The table below lists the elastic constant C11 and density of 11 crystals of space group P4/mmm, all calculated with MACE-MPA-0 in MACE.

| crystal | C11 (GPa) | density (g/cm³) |
|---|---|---|
| CsBaI2Cl | 27 | 3.268 |
| CuPbTe2 | 66 | 7.541 |
| Cd2Sn2Te3Se | 66 | 6.514 |
| KLaRu2Se6 | 78 | 5.975 |
| AgPd2Sn | 145 | 10.423 |
| BaRuSO2 | 162 | 5.943 |
| Ba3Zr2TaO9 | 290 | 6.791 |
| AlCdNi6C2 | 300 | 7.738 |
| TaNbW2 | 398 | 15.584 |
| HfVN2 | 407 | 10.195 |
| TaNbV2C4 | 552 | 8.584 |

The highest density in the table was found for TaNbW2 (15.584 g/cm³), the lowest density for CsBaI2Cl (3.268 g/cm³). Across the table, the density was generally higher for crystals whose elastic constant C11 was higher.

Comparing BaRuSO2 with CuPbTe2 went against the tendency: the elastic constant C11 of BaRuSO2 was higher (162 GPa against 66 GPa), yet its density was lower (5.943 g/cm³ against 7.541 g/cm³). We compared the 3 crystals that contain barium with the rest: their mean density was 5.334 g/cm³, compared with 9.069 g/cm³ for the others.